Using LAMMPS with Stillinger-Weber, we calculated the minimum optical phonon frequency, elastic constant C12, Poisson's ratio and maximum zone-centre phonon frequency without LO shift of 12 crystals of three elements. The table summarizes the values.

```
crystal    structure  min. optical phonon at Γ (cm⁻¹)  C12 (GPa)  Poisson's ratio  max. phonon at Γ, no LO shift (cm⁻¹)
Cd4TeS3        P-4m2                               67      28.48            0.254                                376.80
Cd3Hg2Te5        R3m                               26      30.87            0.318                                202.27
Cd4HgTe5        P3m1                               14      30.98            0.308                                203.56
Cd7HgSe8        P3m1                               24      34.61            0.267                                258.87
Hg4Se3S        P-4m2                               44      36.18            0.339                                336.26
Hg2SeS         P-4m2                               70      38.98            0.340                                338.29
Hg4TeSe3       P-43m                               58      40.34            0.341                                210.72
Zn3Te2Se       I-4m2                               74      42.89            0.320                                307.76
Hg6SeS5        P-4m2                               34      43.04            0.342                                347.12
ZnHgSe2       P6_3mc                               31      47.19            0.331                                316.78
CdHg4S5         P3m1                               18      49.70            0.321                                368.77
Hg6TeS5         P31m                               51      50.28            0.344                                347.32
```

- The elastic constant C12 and the Poisson's ratio mostly move in the same direction. A crystal with a higher elastic constant C12 usually also has a higher Poisson's ratio.
- Comparing CdHg4S5 with Hg4TeSe3 shows an exception. The elastic constant C12 of CdHg4S5 is higher (49.70 GPa against 40.34 GPa), while its Poisson's ratio is lower (0.321 against 0.341).
- Splitting the table by whether the crystals contain cadmium gives 5 crystals with a mean elastic constant C12 of 34.93 GPa, and a mean of 42.70 GPa for the rest.
- The highest elastic constant C12 in the table belongs to Hg6TeS5 (50.28 GPa), and the lowest belongs to Cd4TeS3 (28.48 GPa).